The table below gives the electron affinity, mean nearest-neighbour distance and minimum direct gap for 13 films that contain aluminium, all of them calculated with PBEsol in Quantum ESPRESSO.

```
crystal,crystal structure,film,electron affinity (eV),mean nearest-neighbour distance (Å),minimum direct gap (eV)
LiAlO2(001),P4_12_12,7.8 Å,2.55,1.759,3.8
Y2ScAlO6(11-20),–,"8 Å, O at the surface",2.38,1.965,3.8
NbAlO4(001),C2/m,12.3 Å,3.59,1.864,3.4
Al2GaN3(100),Cmc2_1,14.1 Å,3.16,1.869,2.8
Al2O3(110),C2/m,11.3 Å,2.81,1.759,2.7
Li3Al2GaO6(010),C2/m,4.3 Å,3.03,1.862,2.4
AlGaO3(11-20),R-3,9.8 Å,4.73,1.854,2.4
AlBN2(010),Cm,5.4 Å,2.98,1.561,2.3
Al4GeO8(001),C2/m,15.1 Å,4.59,1.791,2.1
AlInP2(11-20),R3m,8.0 Å,4.18,2.388,1.7
AlAs(11-20),wurtzite,18.0 Å,3.92,2.442,1.5
AlAgO2(11-20),P6_3/mmc,7.2 Å,3.74,1.890,1.5
AlInCu2O4(11-20),R-3m,4.6 Å,4.18,1.854,0.4
```

Crystals with a larger electron affinity tend to have a smaller minimum direct gap, although the trend is not strict. The trend breaks down for AlGaO3(11-20) relative to AlAgO2(11-20). Its electron affinity is larger, at 4.73 eV against 3.74 eV, but its minimum direct gap is larger, at 2.4 eV against 1.5 eV. A further exception is found for NbAlO4(001) and AlBN2(010): NbAlO4(001) has the larger electron affinity (3.59 eV against 2.98 eV), yet its minimum direct gap of 3.4 eV is larger than the 2.3 eV of AlBN2(010).